# Elastic constant C12, volume per atom and elastic constant C13 computed for a set of crystals that contain hafnium

This table gives computed elastic constant C12, volume per atom and elastic constant C13 for 7 crystals that contain hafnium. The calculations used SevenNet-0+D3(BJ) as implemented in SevenNet.

| crystal | C12 (GPa) | volume per atom (Å³) | C13 (GPa) |
|---|---|---|---|
| Zr3Hf2O10 (R-3m) | 157.77 | 11.00 | 188.61 |
| ZrHfGe2O8 (I-4m2) | 85.80 | 11.87 | 129.17 |
| HfSe2 (CdI2 type) | 31.32 | 24.10 | 14.30 |
| ZrHfSiGeO8 (I-4) | 178.31 | 10.17 | 146.53 |
| Zr2HfTiSe8 (I-42m) | 72.75 | 22.69 | 71.38 |
| Mg2HfSiO6 (R3) | 145.90 | 10.05 | 79.10 |
| ZrHf2SnS8 (I-42m) | 93.65 | 20.20 | 75.70 |

- A higher elastic constant C12 usually goes with a smaller volume per atom in this set.
- Zr3Hf2O10 and Mg2HfSiO6 form an exception. Zr3Hf2O10 leads in elastic constant C12, with 157.77 GPa against 145.90 GPa. Its volume per atom is larger nonetheless, with 11.00 Å³ against 10.05 Å³.
- Averaged over the 4 crystals that contain oxygen, the volume per atom is 10.77 Å³. The other crystals give a mean of 22.33 Å³.
- Among these crystals, the volume per atom is largest for HfSe2 (24.10 Å³). It is smallest for Mg2HfSiO6 (10.05 Å³).